## Calculated elastic constant C11, elastic constant C12 and shear modulus of crystals of four elements

The table below lists the elastic constant C11, elastic constant C12 and shear modulus of 10 crystals of four elements, all calculated with PET-MAD-S 1.6 in UPET 0.3.1.

| crystal | structure | C11 (GPa) | C12 (GPa) | shear modulus (GPa) |
|---|---|---|---|---|
| CsSrBrCl2 | P4/mmm | 50.4 | 9 | 11 |
| LiZnPTe4 | I-4 | 37.5 | 11 | 11 |
| Na2TaVO6 | R3 | 223.3 | 88 | 40 |
| GaIn2BiO6 | R3 | 271.9 | 145 | 62 |
| AlGa5P2N4 | P3m1 | 221.1 | 88 | 71 |
| YVCu2Si4 | P4mm | 178.8 | 85 | 71 |
| YSc2InN4 | R3m | 353.1 | 94 | 119 |
| AlGaWO6 | P-42_1m | 308.5 | 179 | 124 |
| YSc3AlN5 | R3m | 384.0 | 112 | 142 |
| ScAl2GaN4 | R3m | 500.9 | 139 | 159 |

There is a general tendency for the shear modulus to be higher in crystals whose elastic constant C11 is higher, even if not every pair follows it. Na2TaVO6 and YVCu2Si4 go against this tendency. Na2TaVO6 has the higher elastic constant C11 (223.3 GPa against 178.8 GPa), yet its shear modulus is lower: 40 GPa against 71 GPa. The 3 crystals that contain scandium have a mean shear modulus of 140 GPa, while the others average 56 GPa.